For 14 antimony-doped crystals I computed the maximum gap near the Fermi level and maximum atomic spin moment with PBEsol in GPAW, and the results are collected in the table below.

| crystal | crystal structure | defect | max. gap near the Fermi level (eV) | max. spin moment of an atom (μB) |
|---|---|---|---|---|
| Zn2TeSe | R3m | Sb-doped, cell of 28 atoms | 0.55 | 0.2 |
| Si2GeN4 | P2_1/m | Sb-doped, cell of 28 atoms | 1.90 | 0.2 |
| Zn3CdS4 | P-43m | Sb-doped, cell of 32 atoms | 1.22 | 0.2 |
| Zr2SiGeO8 | P-4m2 | Sb-doped, cell of 24 atoms | 2.89 | 0.2 |
| SiO2 | P4_12_12 | Sb-doped, cell of 24 atoms | 3.22 | 0.2 |
| AlAgS2 | I-42d | Sb-doped, cell of 32 atoms | 0.78 | 0.2 |
| MgTe | wurtzite | Sb-doped, cell of 36 atoms | 1.97 | 0.2 |
| HfTiO4 | Pmn2_1 | Sb-doped, cell of 24 atoms | 1.98 | 0.2 |
| ZrHfSi2O8 | I-4m2 | Sb-doped, cell of 36 atoms | 1.98 | 0.2 |
| Zr2HfTiO8 | I-4 | Sb-doped, cell of 48 atoms | 2.25 | 0.2 |
| ZrTi2Pb3O9 | Pm | Sb-doped, cell of 30 atoms | 2.21 | 0.2 |
| Mg4Se3S | Pm | Sb-doped, cell of 32 atoms | 1.46 | 0.2 |
| CaPbF4 | R-3m | Sb-doped, −1% biaxial strain in the (0001) plane, cell of 24 atoms | 3.19 | 0.3 |
| CrF2 | P2_1/c | Sb-doped, −1.2% biaxial strain in the (100) plane, cell of 36 atoms | 0.32 | 3.5 |

Comparing the maximum gap near the Fermi level with the maximum atomic spin moment row by row, no consistent pattern shows up. For the 6 crystals that contain oxygen, the mean maximum gap near the Fermi level is 2.42 eV. The rest of the table averages 1.42 eV.